Crystals that contain zinc: effective electron mass, band gap and effective hole mass

We calculated the effective electron mass, band gap and effective hole mass of 7 crystals that contain zinc with optB86b-vdW. The runs were done in VASP 6.6.1. The table shows the results. The geometries used here were relaxed with another method, PBEsol.

```
crystal,electron mass (mₑ),band gap (eV),hole mass (mₑ)
Zn2GeO3 (P3m1),0.822,0.471,2.42
Mg5Zn2O7 (C2/m),0.320,2.828,1.59
MgZn2O3 (P3m1),0.231,1.337,0.84
ZnHgSiSe2S2 (P-4),0.180,1.127,0.58
KLuZnH6 (P3m1),0.399,1.141,0.42
Zn2TeS (P-4m2),0.125,0.927,0.23
Zn2Cd2Te3Se (C2),0.068,0.784,0.16
```

The band gap ranges from 0.471 eV for Zn2GeO3 to 2.828 eV for Mg5Zn2O7. In this table, the band gap does not follow the effective hole mass in any clear way.